### Elastic constant C12, shear modulus and longitudinal speed of sound across crystals of the Cu3Au type

The table lists elastic constant C12, shear modulus and longitudinal speed of sound for 8 crystals of the Cu3Au type, calculated with PBEsol in GPAW 26.7.0.

```
crystal  C12 (GPa)  shear modulus (GPa)  longitudinal speed of sound (km/s)
NaIn3           28                 14.5                                2.98
CaSn3           40                 24.0                                3.61
TiAl3           71                 74.3                                7.82
VZn3           103                 75.8                                5.55
ZnAu3          160                 25.0                                3.48
Fe3Au          167                 71.8                                4.95
ScPt3          174                106.8                                4.66
NbRh3          200                163.1                                6.53
```

As a rule, the shear modulus is higher in crystals whose elastic constant C12 is higher. The tendency does not hold for ZnAu3 and TiAl3. Despite a higher elastic constant C12 (160 GPa against 71 GPa), ZnAu3 has a lower shear modulus, 25.0 GPa against 74.3 GPa. A further case runs against the trend. VZn3 has an elastic constant C12 of 103 GPa and a shear modulus of 75.8 GPa, while Fe3Au has 167 GPa and 71.8 GPa, so Fe3Au has the higher elastic constant C12 of the two, yet its shear modulus is lower. Elastic constant C12 ranges from 28 GPa for NaIn3 to 200 GPa for NbRh3.